## Progress table: substitution energy, change in volume per atom and distance to the site's neighbours of silver-doped crystals

The table below lists the substitution energy, change in volume per atom and distance to the site's neighbours I have calculated so far for 7 silver-doped crystals, using r2SCAN in the unnamed plane-wave code.

| crystal | crystal structure | defect | substitution energy (eV) | change in volume (%) | mean distance to neighbours (Å) |
|---|---|---|---|---|---|
| Ba2MgGa7 | P-4m2 | Ag-doped, cell of 40 atoms | 0.294 | -0.451 | 2.66 |
| AlCuSiSe4 | Ama2 | Ag-doped, cell of 42 atoms | 0.372 | 1.493 | 2.59 |
| AuSb2 | Pa-3 | Ag-doped, cell of 24 atoms | 0.578 | 0.161 | 2.81 |
| NiSi2 | fluorite | Ag-doped, cell of 24 atoms | 0.718 | 0.808 | 2.47 |
| ZnSnAs2 | I-42d | Ag-doped, cell of 32 atoms | 1.420 | 0.681 | 2.54 |
| RuO2 | P4_2/mnm | Ag-doped, cell of 24 atoms | 2.956 | 2.427 | 2.17 |
| WO3 | P6/mmm | Ag-doped, cell of 24 atoms | 13.634 | 0.972 | 1.99 |

Broadly, a crystal with a higher substitution energy has a smaller distance to the site's neighbours in these results. I note an exception in Ag-doped AuSb2 compared with Ag-doped Ba2MgGa7: its substitution energy is higher (0.578 eV versus 0.294 eV), while its distance to the site's neighbours is larger (2.81 Å versus 2.66 Å). I find the highest substitution energy for Ag-doped WO3, at 13.634 eV, and the lowest substitution energy for Ag-doped Ba2MgGa7, at 0.294 eV.

I treat the defects as neutral, with energies for atoms exchanged with the pure elements.